# Calculated mean nearest-neighbour distance, bulk modulus and elastic constant C11 of crystals of space group P3m1 that contain platinum

The following table gives calculated values for 15 crystals of space group P3m1 that contain platinum. The mean nearest-neighbour distance, bulk modulus and elastic constant C11 were computed with EAM, and all runs were performed with LAMMPS.

```
crystal,mean nearest-neighbour distance (Å),bulk modulus (GPa),C11 (GPa)
NiPdPt,2.605,213.18,321
Co3PdPt2,2.578,210.93,320
Fe3CoNiPt,2.424,209.39,353
Fe3NiPdPt,2.444,201.29,318
FeNiPt2,2.519,197.83,283
Fe3Ni2Pt,2.437,192.20,323
Co5Ni2Pt3,2.519,188.98,263
Co5CuPt2,2.527,187.41,256
CoNiPt,2.517,187.10,288
Co3NiPt,2.372,181.29,228
FeCoPt,2.528,176.64,282
Fe3Co10Pt,2.498,172.29,230
CoCuPt,2.545,169.38,266
CoCu3Pt2,2.549,155.27,249
CoNi2Cu2Pt,2.513,154.84,254
```

- The values of bulk modulus are bounded by those of NiPdPt and CoNi2Cu2Pt, at 213.18 GPa and 154.84 GPa respectively.
- A higher elastic constant C11 is, for the most part, accompanied by a higher bulk modulus.
- One departure from the trend concerns FeCoPt and Co5CuPt2. With an elastic constant C11 of 282 GPa, FeCoPt lies above Co5CuPt2 at 256 GPa, but its bulk modulus, 176.64 GPa, is lower than that of Co5CuPt2, 187.41 GPa.
- The 3 crystals that contain palladium have a mean bulk modulus of 208.47 GPa, compared with 181.05 GPa for the others.